The table lists c-axis Drude plasma energy, volume per atom and Debye temperature for 15 crystals of space group I4/mmm. All values were calculated with PBEsol in the unnamed plane-wave code.

| crystal | c-axis Drude plasma energy (eV) | volume per atom (Å³) | elastic Debye temperature (K) |
|---|---|---|---|
| In | 10.5 | 25.542 | 89.86 |
| Al3Ag | 9.8 | 16.438 | 306.92 |
| InCuAu2 | 9.2 | 16.584 | 154.17 |
| Ta3Nb2 | 8.3 | 17.612 | 262.96 |
| InNi2Cu | 7.4 | 12.753 | 359.56 |
| Nb2MoCN2 | 6.8 | 10.455 | 645.37 |
| Hf3C2N | 5.6 | 11.966 | 561.18 |
| Zr3C2N | 5.2 | 12.425 | 729.03 |
| ZrV2C3 | 5.1 | 10.174 | 825.64 |
| NiAgRh2 | 4.8 | 13.572 | 361.27 |
| HfH2 | 4.1 | 8.473 | 285.97 |
| TaNi3 | 3.8 | 11.903 | 423.38 |
| HfTi2N3 | 3.8 | 10.138 | 699.66 |
| LiHf2 | 3.6 | 20.354 | 210.92 |
| WSi2 | 3.1 | 13.360 | 620.17 |

For ZrV2C3 the Debye temperature is 825.64 K, the highest value here. For In it is 89.86 K, the lowest value. Crystals with a higher Debye temperature mostly have a smaller volume per atom. The tendency does not hold for Zr3C2N and HfH2. Here Zr3C2N has the higher Debye temperature, 729.03 K against 285.97 K, but a larger volume per atom, 12.425 Å³ against 8.473 Å³.